# Computed change in volume per atom and maximum gap near the Fermi level of point defects in crystals that contain germanium

For 12 point defects in crystals that contain germanium, the table reports change in volume per atom and maximum gap near the Fermi level. All entries come from rev-vdW-DF2 calculations run in VASP.

```
crystal      crystal structure                                              defect  change in volume (%)  max. gap near the Fermi level (eV)
Ge3N4                   P6_3/m                          Se-doped, cell of 42 atoms                  0.38                                1.04
Sc2Ge2S5                 P-3m1                          Mg-doped, cell of 36 atoms                 −0.15                                0.99
GeSnO2                  P4/nmm                           F-doped, cell of 32 atoms                 −1.60                                0.64
Ge2Sb2Te5                P-3m1                                              20% Cl                 −1.14                                0.58
Ge4SnTe4S                  R3m                          Sb-doped, cell of 30 atoms                 −1.50                                0.53
Sc2GeSb2Se7              P-3m1                                             14.3% I                  3.79                                0.53
GeBi2Te4                  R-3m                          Pb-doped, cell of 28 atoms                 −0.73                                0.46
Ge4Se3S                     Pm                                            8.33% Bi                  1.48                                0.38
GeSb2S4                    R3m  6.25% Cl, −0.8% biaxial strain in the (0001) plane                  4.76                                0.35
GeBi3SbTe7                P3m1                          Se-doped, cell of 36 atoms                 −0.76                                0.30
Si4Ge3                      Cm                                             12.5% P                 −0.45                                0.25
GeBiSbS4                   R3m                          Sn-doped, cell of 28 atoms                 −0.37                                0.22
```

Here, change in volume per atom and maximum gap near the Fermi level show no consistent connection. Splitting the table, the 3 crystals that contain bismuth average 0.33 eV in maximum gap near the Fermi level, while the others average 0.59 eV. Among all entries, Se-doped Ge3N4 shows the largest maximum gap near the Fermi level (1.04 eV) and Sn-doped GeBiSbS4 the smallest (0.22 eV).